Below are 8 crystals of space group C222 that contain oxygen with their lattice parameter c, volume per atom and lattice parameter b. The values come from calculations with PBEsol, run in SIESTA 5.4.2.

| crystal | c (Å) | volume per atom (Å³) | b (Å) |
|---|---|---|---|
| ZrTi3O8 | 5.42 | 12.096 | 9.90 |
| Ti3NbO8 | 5.44 | 11.754 | 9.54 |
| ZrHfMo2O8 | 5.55 | 13.384 | 10.43 |
| Hf3TiO8 | 5.55 | 13.216 | 10.30 |
| Zr2TiSnO8 | 5.57 | 13.608 | 10.55 |
| TiSn3O8 | 5.61 | 13.622 | 10.40 |
| ZrHfW2O8 | 5.68 | 12.456 | 9.28 |
| Si2SnO6 | 5.86 | 16.057 | 9.38 |

The volume per atom ranges from 11.754 Å³ for Ti3NbO8 to 16.057 Å³ for Si2SnO6. Crystals with a larger volume per atom mostly have a larger lattice parameter c.

ZrHfMo2O8 is an exception. Its volume per atom is larger than that of ZrHfW2O8 (13.384 Å³ against 12.456 Å³). But its lattice parameter c is smaller: 5.55 Å against 5.68 Å. Split the table into the 3 crystals that contain tin and the rest. The mean volume per atom is 14.429 Å³ for the first group and 12.581 Å³ for the second. Whether all of these crystals can be made is not settled by these calculations. Some are only on paper.